## Crystals of two elements: maximum zone-centre phonon frequency without LO shift, band gap and volume per atom

Below, 6 crystals of two elements with their maximum zone-centre phonon frequency without LO shift, band gap and volume per atom, each value calculated at the revPBE+D3 level in GPAW. Expect the revPBE+D3 band gaps to be smaller than experiment, as is usual for this method.

```
crystal            max. phonon at Γ, no LO shift (cm⁻¹)  band gap (eV)  volume per atom (Å³)
ZnS (wurtzite)                                   354.24            2.4                  19.2
AlN (wurtzite)                                   728.07            4.2                  10.5
InN (wurtzite)                                   560.01            0.0                  15.7
GaN (zinc blende)                                575.57            1.6                  11.9
GaN (wurtzite)                                   699.95            1.7                  12.0
ZnTe (wurtzite)                                  181.67            1.4                  28.1
```

Maximum zone-centre phonon frequency without LO shift and volume per atom run against each other here: a higher maximum zone-centre phonon frequency without LO shift mostly comes with a smaller volume per atom. The tendency breaks for GaN (wurtzite) and GaN (zinc blende). Although the maximum zone-centre phonon frequency without LO shift of GaN (wurtzite) (699.95 cm⁻¹) is higher than that of GaN (zinc blende) (575.57 cm⁻¹), the volume per atom of GaN (wurtzite) (12.0 Å³) is larger than that of GaN (zinc blende) (11.9 Å³).

Maximum zone-centre phonon frequency without LO shift decreases steadily down the group: AlN 728.07 cm⁻¹, GaN (wurtzite) 699.95 cm⁻¹, InN 560.01 cm⁻¹. Maximum zone-centre phonon frequency without LO shift ranges from 181.67 cm⁻¹ for ZnTe to 728.07 cm⁻¹ for AlN.